### Table: density and maximum atomic spin moment of crystals that contain sulfur

I've put the density and maximum atomic spin moment of 13 crystals that contain sulfur into the table below. The figures come from r2SCAN calculations run in GPAW.

| crystal | structure | density (g/cm³) | max. spin moment of an atom (μB) |
|---|---|---|---|
| CrCuS2 | R3m | 4.55 | 2.825 |
| FeCu2SnS4 | I-42m | 4.52 | 3.245 |
| FeCu2SnS4 | Fmm2 | 4.51 | 3.237 |
| MnCdS2 | Cm | 4.10 | 4.255 |
| Ti2Cr2CuAgS8 | Imm2 | 4.04 | 2.774 |
| CoCu2SiS4 | I-42m | 4.02 | 2.289 |
| MnAlSbS | R3m | 3.80 | 4.348 |
| Mn2SeSO8 | Amm2 | 3.80 | 4.478 |
| MgMn4S6 | R-3 | 3.73 | 4.190 |
| MnSO4 | Cmcm | 3.43 | 4.497 |
| NaCrS2 | R-3m | 3.23 | 2.848 |
| MgCr2S4 | spinel | 3.23 | 2.843 |
| KCrS2 | R-3m | 3.16 | 2.868 |

There is no obvious link between the maximum atomic spin moment and the density here. The mean maximum atomic spin moment is 4.354 μB for the 5 crystals that contain manganese and 2.866 μB for all the others.